## Calculated density of states near the Fermi level, mean nearest-neighbour distance and work function for films that contain germanium

This table covers 8 films that contain germanium. Listed are density of states near the Fermi level, mean nearest-neighbour distance and work function, calculated at the PBEsol level with GPAW.

| crystal | crystal structure | film | DOS within 0.2 eV of the Fermi level (states/eV per atom) | mean nearest-neighbour distance (Å) | work function (eV) |
|---|---|---|---|---|---|
| FeGe2(101) | I4/mcm | 9.4 Å | 0.58 | 2.4320 | 4.5 |
| VGe2(0001) | P6_222 | 4.4 Å | 0.94 | 2.5014 | 4.4 |
| NbGe2(0001) | P6_222 | 11.3 Å | 0.77 | 2.6238 | 4.3 |
| BaGe5(110) | Imma | 8.4 Å | 0.35 | 2.6846 | 4.0 |
| ZrTiSi2Ge2(100) | C2 | 4.4 Å | 0.57 | 2.5364 | 4.2 |
| TiGe2(001) | Fddd | 10.9 Å | 0.72 | 2.6128 | 4.1 |
| NiPtGe2(010) | P2_1/m | 7.2 Å | 0.52 | 2.3667 | 4.7 |
| SrPd2Ge2(100) | I4/mmm | 6.6 Å | 0.54 | 2.6073 | 3.7 |

The table shows a tendency for mean nearest-neighbour distance to be smaller where work function is larger. Compare NbGe2(0001) and SrPd2Ge2(100): NbGe2(0001) has the larger work function (4.3 eV, 3.7 eV), yet its mean nearest-neighbour distance of 2.6238 Å is larger than that of SrPd2Ge2(100), 2.6073 Å. The largest mean nearest-neighbour distance in the table belongs to BaGe5(110) at 2.6846 Å, the smallest to NiPtGe2(010) at 2.3667 Å.